Calculated values of static permittivity and effective electron mass for crystals of three elements

The table below lists the static permittivity and effective electron mass of 8 crystals of three elements. All values were calculated with PBE in the unnamed code.

| crystal | structure | static relative permittivity | electron mass (mₑ) |
|---|---|---|---|
| HfPtSn | half-Heusler | 21 | 0.755 |
| Ti3Sn3N8 | P-6 | 17 | 0.457 |
| AlInP2 | R3m | 12 | 0.121 |
| Si4GeC5 | R3m | 11 | 0.381 |
| AlGa5N6 | Cm | 10 | 0.184 |
| Mg2SiO4 | spinel | 8 | 0.382 |
| Cs2RbBr3 | I4/mmm | 6 | 0.393 |
| RbK5S6 | Amm2 | 6 | 0.529 |

Among these crystals, HfPtSn reaches the largest effective electron mass. The crystal with the smallest effective electron mass is AlInP2. Within this set, knowing the effective electron mass of a crystal says little about its static permittivity.